## Minimum direct gaps of crystals of four elements

The table holds calculated minimum direct gaps for 12 crystals of four elements. The method was r2SCAN, and the program was VASP 6.6.1. The atomic positions and cells had already been relaxed with PBEsol. Unlike the other values, the mean atomic mass follows directly from the formula. These calculations do not show whether all of these crystals can be made. Some exist only on paper.

| crystal | minimum direct gap (eV) | mean atomic mass (u) |
|---|---|---|
| BaHfAl2O6 (R32) | 3.789 | 46.58 |
| YAl4BN6 (P3m1) | 2.413 | 24.31 |
| BaHf2PbO6 (P4/mmm) | 4.109 | 79.75 |
| KAuH2O2 (Pm) | 1.115 | 45.01 |
| AlGaIn2N4 (P3m1) | 0.833 | 47.80 |
| Ca2ZnCl2O2 (I4/mmm) | 3.675 | 35.49 |
| Al3GaSb3P (Cm) | 0.802 | 68.37 |
| MgScGaO4 (R3m) | 3.923 | 29.00 |
| ScGaIn2N4 (R-3m) | 1.823 | 50.04 |
| SrTi2PbO6 (I-42m) | 2.383 | 48.65 |
| Si5GeSnC5 (Cm) | 0.413 | 32.65 |
| HfSiSnO6 (P1) | 3.975 | 46.81 |

In this table, knowing the mean atomic mass does not tell us much about the minimum direct gap.